The following table gives the maximum zone-centre phonon frequency without LO shift, elastic constant C12, elastic constant C13 and transverse speed of sound of 19 crystals that contain phosphorus. Every value in it was calculated with SevenNet-l3i5 in SevenNet.

```
crystal             max. phonon at Γ, no LO shift (cm⁻¹)  C12 (GPa)  C13 (GPa)  transverse speed of sound (km/s)
Al3P3N8 (P-6)                                    1111.97      149.9      88.92                               5.3
Al2Ga4P3N3 (P3m1)                                 584.93       68.4      69.68                               3.1
Ti2NbP2C (P3m1)                                   570.50       84.3     148.56                               3.6
SrAlP (P4/nmm)                                    498.26       40.9      14.65                               2.6
In4AsP2N (R3m)                                    447.92       42.8      37.43                               2.3
AlIn4P5 (R3m)                                     410.33       37.4      35.15                               3.0
Al2Ga4As3P3 (P3m1)                                385.38       47.4      35.14                               2.9
BaTaPO2 (P4/mmm)                                  374.18      116.0      50.36                               3.3
Al3GaSb2P2 (P-4m2)                                369.65       31.4      45.49                               2.7
ThNi2P2 (P4/nmm)                                  337.81      132.5     136.07                               2.5
LuPd4P2 (P4_2/mnm)                                335.47      127.6     109.98                               1.6
Ga6InSb5P2 (R3m)                                  330.58       29.4      26.19                               1.9
Ba2Sr2P2O (I4/mmm)                                324.76       24.9      18.99                               2.3
ScAlP2 (P4/mmm)                                   318.61       81.5      65.98                               3.2
In3AgP2Te2 (P-4m2)                                315.14       24.0      33.10                               1.9
In4BiAsP2 (R3m)                                   313.51       28.0      27.64                               1.9
AlIn3Bi2P2 (R3m)                                  311.19       31.1      32.61                               1.4
ZrCuP (P-62m)                                     277.03      101.5     126.91                               2.6
In2SbP (R-3m)                                     157.44       43.5      51.05                               1.7
```

At one end of the range in maximum zone-centre phonon frequency without LO shift stands Al3P3N8 with 1111.97 cm⁻¹, at the other In2SbP with 157.44 cm⁻¹. Broadly, I see transverse speed of sound and maximum zone-centre phonon frequency without LO shift rising and falling together here, in the sense that a higher transverse speed of sound tends to come with a higher maximum zone-centre phonon frequency without LO shift. I would point to ScAlP2 and In4AsP2N as a case that goes against this. Although ScAlP2 has the higher transverse speed of sound (3.2 km/s, compared with 2.3 km/s), its maximum zone-centre phonon frequency without LO shift (318.61 cm⁻¹) is lower than that of In4AsP2N (447.92 cm⁻¹). Among the 3 crystals that contain nitrogen, the maximum zone-centre phonon frequency without LO shift averages 714.94 cm⁻¹. Among the others it averages 351.87 cm⁻¹.